## Properties of crystals of space group Pmn2_1: minimum direct gaps

For 6 crystals of space group Pmn2_1, the minimum direct gaps were calculated with PBEsol+D3(BJ), using GPAW 26.7.0, and are collected in the table. The calculations were performed on structures relaxed in advance with PBEsol. The mean atomic mass was obtained from the formula, not from the calculations.

| crystal | minimum direct gap (eV) | mean atomic mass (u) |
|---|---|---|
| SrCaH4 | 3.5 | 22.0 |
| BaCaH4 | 2.9 | 30.2 |
| HgSO4 | 2.0 | 49.4 |
| SnSiO4 | 2.0 | 35.1 |
| Al2AsP | 1.5 | 40.0 |
| MgCdSe2 | 1.3 | 73.7 |

Crystals with a larger minimum direct gap mostly have a lower mean atomic mass. One exception is given by HgSO4 and Al2AsP, with values of minimum direct gap of 2.0 eV and 1.5 eV and values of mean atomic mass of 49.4 u and 40.0 u. Here the crystal with the larger minimum direct gap, HgSO4, has the higher mean atomic mass. The minimum direct gap is largest for SrCaH4 and smallest for MgCdSe2, with values of 3.5 eV and 1.3 eV respectively.